### Calculated band gaps of crystals of three elements

Listed: 9 crystals of three elements, with their band gaps from BLYP calculations in Quantum ESPRESSO 7.5. Structures: relaxed with HSE06 before these calculations. The column of mean atomic mass is derived from the formula alone.

| crystal | structure | mean atomic mass (u) | band gap (eV) |
|---|---|---|---|
| Ge2TeSe | R3m | 88 | 0.58 |
| LiInSe2 | R-3m | 70 | 0.89 |
| LaBiO4 | C2/c | 69 | 1.26 |
| CaPb2O5 | C2/c | 67 | 0.55 |
| Sr3SiO | Pnma | 61 | 0.37 |
| LiInS2 | R-3m | 46 | 1.68 |
| LiInO2 | R-3m | 38 | 2.55 |
| CaSi2O5 | C2/c | 22 | 5.25 |
| Li2CO3 | P6_3/mmc | 12 | 4.16 |

In most cases, the crystal with the larger band gap has the lower mean atomic mass. LiInSe2 and Sr3SiO go against this. LiInSe2 has the larger band gap (0.89 eV against 0.37 eV), yet its mean atomic mass is higher: 70 u against 61 u. Down the group, the band gap falls throughout: LiInO2 2.55 eV, LiInS2 1.68 eV, LiInSe2 0.89 eV.